Crystals that contain oxygen compared by band gap, effective hole mass, maximum zone-centre phonon frequency without LO shift and volume per atom

The table lists the band gap, effective hole mass, maximum zone-centre phonon frequency without LO shift and volume per atom of 8 crystals that contain oxygen, calculated with PBEsol in the unnamed plane-wave code. Compared with measurement, band gaps from PBEsol are usually too small.

| crystal | structure | band gap (eV) | hole mass (mₑ) | max. phonon at Γ, no LO shift (cm⁻¹) | volume per atom (Å³) |
|---|---|---|---|---|---|
| HfTiO4 | Pmc2_1 | 2.780 | 3.7 | 973 | 18.299 |
| CrSbO3 | R3c | 1.424 | 2.7 | 683 | 11.742 |
| CaZnSi2O6 | C2/c | 4.146 | 2.4 | 1023 | 11.082 |
| ZrO2 | rutile | 3.586 | 1.9 | 768 | 12.710 |
| Li2TaNbO6 | P4/mmm | 1.637 | 1.8 | 907 | 12.113 |
| CsLiTaNbO6 | R3m | 2.791 | 1.7 | 866 | 13.401 |
| SiPb2O4 | I4/mmm | 1.377 | 0.8 | 653 | 12.741 |
| Zr2TiPb3O9 | Amm2 | 2.634 | 0.5 | 766 | 13.730 |

Looking across the table, band gap and maximum zone-centre phonon frequency without LO shift mostly move together, a larger band gap usually meaning a higher maximum zone-centre phonon frequency without LO shift. Compare ZrO2 and HfTiO4: ZrO2 has the larger band gap, 3.586 eV against 2.780 eV, yet its maximum zone-centre phonon frequency without LO shift of 768 cm⁻¹ is lower than the 973 cm⁻¹ found for HfTiO4.